### Calculated maximum shift of a host atom, maximum gap near the Fermi level and outward shift of the neighbours for selenium vacancies

This entry collects maximum shift of a host atom, maximum gap near the Fermi level and outward shift of the neighbours of 14 selenium vacancies, each obtained with PBE+D3(BJ) in VASP.

| crystal | crystal structure | defect | max. shift of a host atom (Å) | max. gap near the Fermi level (eV) | mean outward shift of neighbours (Å) |
|---|---|---|---|---|---|
| Sn3Se5S | P3m1 | Se vacancy (site 1 of 5), cell of 35 atoms | 0.6 | 0.27 | 0.01 |
| Mo2SeS3 | Pmn2_1 | Se vacancy, cell of 23 atoms | 0.1 | 0.29 | −0.05 |
| WMo3Se3S5 | P3m1 | Se vacancy (site 2 of 3), cell of 35 atoms | 0.0 | 0.31 | −0.03 |
| InSb3Se6 | R3m | Se vacancy (site 6 of 6), cell of 29 atoms | 0.4 | 0.34 | −0.08 |
| AlSbSe3 | P3m1 | Se vacancy (next to 3 Sb), cell of 34 atoms | 0.2 | 0.37 | −0.16 |
| GaIn3Se4 | P3m1 | Se vacancy (site 2 of 4), cell of 31 atoms | 0.3 | 0.38 | −0.28 |
| W3MoSe4S4 | Cm | Se vacancy (site 4 of 4), cell of 23 atoms | 0.1 | 0.38 | −0.07 |
| Sb4Se3S3 | Pm | Se vacancy (site 5 of 6), cell of 39 atoms | 0.3 | 0.44 | −0.24 |
| SnSeS | P2_1/m | Se vacancy, +1.6% biaxial strain in the (100) plane, cell of 23 atoms | 0.4 | 0.44 | 0.12 |
| WMoSe4 | Pmma | Se vacancy (next to 1 Mo and 2 W), cell of 23 atoms | 0.1 | 0.47 | −0.07 |
| Ga4Se3S | P3m1 | Se vacancy (site 2 of 3), −2.4% biaxial strain in the (0001) plane, cell of 31 atoms | 0.3 | 0.51 | −0.25 |
| InSe | R3m | Se vacancy (site 2 of 2), cell of 27 atoms | 0.4 | 0.59 | −0.33 |
| Al3Ga5Se6S2 | P3m1 | Se vacancy (site 6 of 6), cell of 47 atoms | 0.4 | 0.59 | −0.38 |
| Al4Se3S | P3m1 | Se vacancy (site 1 of 3), cell of 31 atoms | 0.3 | 0.74 | −0.25 |

The Se vacancy in Al4Se3S has the largest maximum gap near the Fermi level in the table (0.74 eV), and the Se vacancy in Sn3Se5S has the smallest maximum gap near the Fermi level (0.27 eV). The outward shift of the neighbours tends to run against the maximum gap near the Fermi level: a larger maximum gap near the Fermi level usually comes with a smaller outward shift of the neighbours.

The Se vacancy in SnSeS and the Se vacancy in InSb3Se6 go against this tendency: the Se vacancy in SnSeS has the larger maximum gap near the Fermi level (0.44 eV against 0.34 eV), yet its outward shift of the neighbours is larger (0.12 Å against −0.08 Å). For the 3 crystals that contain aluminium, the mean maximum gap near the Fermi level comes to 0.57 eV, while the other crystals give 0.40 eV.